**Calculated band gap and effective hole mass for crystals that contain oxygen**

This table collects calculated band gap and effective hole mass for 16 crystals that contain oxygen, obtained with PW91 in GPAW 26.7.0. The calculations used crystal structures that had been relaxed beforehand with PBEsol.

| crystal | structure | band gap (eV) | hole mass (mₑ) |
|---|---|---|---|
| ScGaSi2O7 | C2 | 4.2 | 2.16 |
| Li4TaNbVBiO12 | R3 | 1.5 | 1.95 |
| SiTe2O6 | P2_1/c | 3.4 | 1.89 |
| HfSi2GeO8 | I-4m2 | 1.6 | 2.04 |
| Sc2AsPO8 | I-4m2 | 4.0 | 2.85 |
| YNbO4 | P-4m2 | 1.7 | 1.39 |
| Si3GeO8 | C2 | 4.9 | 2.35 |
| LaTaO4 | P-4m2 | 2.0 | 4.69 |
| ZrHfPb2O6 | P4mm | 2.2 | 0.57 |
| MgSnO2 | P2_1/m | 1.8 | 1.19 |
| PbTe2O6 | P2_1/c | 1.7 | 2.01 |
| Na2FeO3 | Cmc2_1 | 0.3 | 1.89 |
| ScInCu2O4 | P312 | 1.3 | 3.23 |
| BaTi2SnO6 | P4/mmm | 1.0 | 0.49 |
| MgGeO2 | P2_1/m | 2.2 | 1.07 |
| ZrGe2SnO6 | I4mm | 1.6 | 2.02 |

No clear connection between the effective hole mass and the band gap can be seen in this table. Grouping the crystals shows that the 3 which contain scandium reach a mean effective hole mass of 2.75 mₑ, against 1.81 mₑ for the others. LaTaO4 has the largest effective hole mass in the table, 4.69 mₑ, and BaTi2SnO6 has the smallest, 0.49 mₑ.

Band gaps calculated with PW91 are usually smaller than measured ones.